The 11 crystals of space group C2/m considered here were each calculated with EAM, using LAMMPS, and their mean nearest-neighbour distance and longitudinal speed of sound are collected in the table.

```
crystal    mean nearest-neighbour distance (Å)  longitudinal speed of sound (km/s)
Ag3W5                                   2.7412                                4.86
TaMo7                                   2.7319                                6.09
W5Mo2                                   2.7318                                5.44
CoAgAu2                                 2.7220                                3.83
Al7Ni                                   2.6747                                6.24
FePd3                                   2.6672                                4.92
Co2Ni4Pt3                               2.5286                                4.40
Ni2Cu5                                  2.5187                                5.09
Fe3CoNi2                                2.5129                                4.93
Fe3Ni2Pt                                2.5035                                4.41
Fe2Ni2Mo                                2.4976                                5.16
```

For the crystals listed, longitudinal speed of sound and mean nearest-neighbour distance appear to be unrelated, at least in any clear way. The largest mean nearest-neighbour distance in the table belongs to Ag3W5, with 2.7412 Å. At the other end of the range lies Fe2Ni2Mo, with 2.4976 Å.